The table lists the density of states near the Fermi level, outward shift of the neighbours and defect formation energy of 10 point defects in crystals that contain palladium, calculated with r2SCAN in VASP.

| crystal | crystal structure | defect | DOS within 0.4 eV of the Fermi level (states/eV per atom) | mean outward shift of neighbours (Å) | defect formation energy (eV) |
|---|---|---|---|---|---|
| Hf2Pd | I4/mmm | Pd-on-Hf antisite, cell of 27 atoms | 0.7 | 0.0 | 2.030 |
| LiPd2Ge | Heusler | Pd-on-Ge antisite, cell of 32 atoms | 0.4 | 0.1 | 0.922 |
| TiPd5Si | P4/mmm | Pd-on-Si antisite, cell of 28 atoms | 0.3 | 0.1 | 2.967 |
| ZnPd6Pb | P4/mmm | Pd-on-Pb antisite, cell of 32 atoms | 0.8 | 0.0 | 1.026 |
| MgPd | CsCl type | Pd vacancy, cell of 31 atoms | 0.3 | 0.0 | 0.076 |
| CaPd2P2 | I4/mmm | Pd vacancy, cell of 24 atoms | 0.4 | 0.0 | 0.816 |
| Pd6Si2Ge | P-62m | Pd vacancy (4-fold site), cell of 26 atoms | 0.2 | -0.1 | 1.334 |
| YAlPd | P-62m | Pd vacancy (next to 3 Al and 6 Y), cell of 26 atoms | 0.6 | 0.0 | 2.279 |
| Al2Pd3 | I4/mmm | Pd vacancy (14-fold site), cell of 24 atoms | 0.3 | 0.0 | 0.308 |
| FePdSi4 | R-3m | Pd vacancy, cell of 23 atoms | 0.4 | 0.0 | 2.865 |

The Pd-on-Si antisite in TiPd5Si has the highest defect formation energy in the table, and the Pd vacancy in MgPd has the lowest defect formation energy. Across these crystals, the density of states near the Fermi level does not follow the defect formation energy in any clear way. The 3 crystals that contain silicon have a mean defect formation energy of 2.389 eV, compared with 1.065 eV for the others. The defects are neutral, and their energies refer to atoms exchanged with the pure elements.